### Crystals that contain yttrium: density, volume per atom and density of states near the Fermi level

This table lists the density, volume per atom and density of states near the Fermi level of 12 crystals that contain yttrium. The values were calculated with r2SCAN in VASP. The calculations did not produce the mean atomic mass. It was worked out from the formula.

```
crystal    structure  density (g/cm³)  volume per atom (Å³)  mean atomic mass (u)  DOS within 0.2 eV of the Fermi level (states/eV per atom)
YSe         wurtzite            4.377                31.843                 83.94                                                      1.730
YAl3Te4         I422            5.100                27.684                 85.03                                                      0.567
YCu             Pnma            5.884                21.512                 76.23                                                      0.661
YB2           P6/mmm            5.036                12.148                 36.84                                                      0.285
Y2TaP3O         Immm            5.601                19.807                 66.81                                                      0.079
YSb        CsCl type            6.361                27.496                105.33                                                      0.584
YScAl2As4     I4/mmm            4.815                21.014                 60.94                                                      0.202
YCr2B6          Immm            5.218                 9.114                 28.64                                                      0.417
YCd3           Fm-3m            7.807                22.659                106.53                                                      0.302
Y2C             R-3m            4.537                23.157                 63.27                                                      0.758
LuYZrTa         Pmm2            9.020                24.671                134.01                                                      0.963
YAg2          P6/mmm            7.707                21.880                101.55                                                      0.651
```

The columns for volume per atom and density of states near the Fermi level show a trend. The density of states near the Fermi level mostly increases as the volume per atom increases. Comparing YAl3Te4 and YCu shows an exception. The volume per atom is larger for YAl3Te4 (27.684 Å³) than for YCu (21.512 Å³). The density of states near the Fermi level, however, is lower for YAl3Te4 (0.567 states/eV per atom) than for YCu (0.661 states/eV per atom). The density of states near the Fermi level ranges from 0.079 states/eV per atom for Y2TaP3O to 1.730 states/eV per atom for YSe.